### Minimum optical phonon frequency, volume per atom and density of states near the Fermi level of crystals that contain silicon from calculation

Calculations with the unnamed code at the PBEsol level yielded the minimum optical phonon frequency, volume per atom and density of states near the Fermi level reported below for 17 crystals that contain silicon.

```json
[
  {"crystal": "ThSi", "structure": "P6_3/mmc", "min. optical phonon at Γ (cm⁻¹)": 45, "volume per atom (Å³)": 32.5, "DOS within 0.2 eV of the Fermi level (states/eV per atom)": 0.417},
  {"crystal": "Si2GeSn", "structure": "P3m1", "min. optical phonon at Γ (cm⁻¹)": 57, "volume per atom (Å³)": 24.0, "DOS within 0.2 eV of the Fermi level (states/eV per atom)": 0.121},
  {"crystal": "LaAuSi", "structure": "P6_3mc", "min. optical phonon at Γ (cm⁻¹)": 51, "volume per atom (Å³)": 22.6, "DOS within 0.2 eV of the Fermi level (states/eV per atom)": 0.519},
  {"crystal": "CaMgSi2Ge2", "structure": "R3m", "min. optical phonon at Γ (cm⁻¹)": 88, "volume per atom (Å³)": 21.0, "DOS within 0.2 eV of the Fermi level (states/eV per atom)": 0.210},
  {"crystal": "ThTc2Si2", "structure": "I4/mmm", "min. optical phonon at Γ (cm⁻¹)": 95, "volume per atom (Å³)": 17.4, "DOS within 0.2 eV of the Fermi level (states/eV per atom)": 0.967},
  {"crystal": "WMoSi", "structure": "half-Heusler", "min. optical phonon at Γ (cm⁻¹)": 190, "volume per atom (Å³)": 17.3, "DOS within 0.2 eV of the Fermi level (states/eV per atom)": 0.729},
  {"crystal": "HfNbSi", "structure": "Ima2", "min. optical phonon at Γ (cm⁻¹)": 121, "volume per atom (Å³)": 17.0, "DOS within 0.2 eV of the Fermi level (states/eV per atom)": 0.581},
  {"crystal": "TiTaSi2", "structure": "Pmmm", "min. optical phonon at Γ (cm⁻¹)": -51, "volume per atom (Å³)": 14.8, "DOS within 0.2 eV of the Fermi level (states/eV per atom)": 0.546},
  {"crystal": "Si3C", "structure": "P-4m2", "min. optical phonon at Γ (cm⁻¹)": 179, "volume per atom (Å³)": 14.6, "DOS within 0.2 eV of the Fermi level (states/eV per atom)": 0.151},
  {"crystal": "VRuSi4", "structure": "P4/mmm", "min. optical phonon at Γ (cm⁻¹)": 189, "volume per atom (Å³)": 14.4, "DOS within 0.2 eV of the Fermi level (states/eV per atom)": 0.477},
  {"crystal": "Pd4SiGe", "structure": "P-6m2", "min. optical phonon at Γ (cm⁻¹)": -98, "volume per atom (Å³)": 14.2, "DOS within 0.2 eV of the Fermi level (states/eV per atom)": 0.480},
  {"crystal": "NiRu2Si6", "structure": "I4/mmm", "min. optical phonon at Γ (cm⁻¹)": 107, "volume per atom (Å³)": 14.2, "DOS within 0.2 eV of the Fermi level (states/eV per atom)": 0.445},
  {"crystal": "CdCu2SiSeO3", "structure": "Cm", "min. optical phonon at Γ (cm⁻¹)": 59, "volume per atom (Å³)": 13.7, "DOS within 0.2 eV of the Fermi level (states/eV per atom)": 0.170},
  {"crystal": "FeRu2Si", "structure": "Heusler", "min. optical phonon at Γ (cm⁻¹)": 226, "volume per atom (Å³)": 12.4, "DOS within 0.2 eV of the Fermi level (states/eV per atom)": 0.719},
  {"crystal": "WSiC2", "structure": "I-42d", "min. optical phonon at Γ (cm⁻¹)": -56, "volume per atom (Å³)": 11.6, "DOS within 0.2 eV of the Fermi level (states/eV per atom)": 0.625},
  {"crystal": "CoSi", "structure": "Pnma", "min. optical phonon at Γ (cm⁻¹)": 143, "volume per atom (Å³)": 11.3, "DOS within 0.2 eV of the Fermi level (states/eV per atom)": 0.593},
  {"crystal": "MoSi2C3", "structure": "P3m1", "min. optical phonon at Γ (cm⁻¹)": 120, "volume per atom (Å³)": 11.1, "DOS within 0.2 eV of the Fermi level (states/eV per atom)": 0.242}
]
```

The density of states near the Fermi level is highest for ThTc2Si2 (0.967 states/eV per atom) and lowest for Si2GeSn (0.121 states/eV per atom). In this set of crystals, knowing the minimum optical phonon frequency gives little indication of the density of states near the Fermi level. For the 3 crystals that contain germanium, the mean density of states near the Fermi level amounts to 0.270 states/eV per atom, whereas the other crystals have a mean of 0.513 states/eV per atom. The minimum optical phonon frequency of HfNbSi (121 cm⁻¹) is close to that of MoSi2C3 (120 cm⁻¹), yet the two differ markedly in density of states near the Fermi level, with 0.581 states/eV per atom against 0.242 states/eV per atom. In the phonon frequencies listed in this table, negative values denote imaginary frequencies, which indicate that the structure is not stable in this form.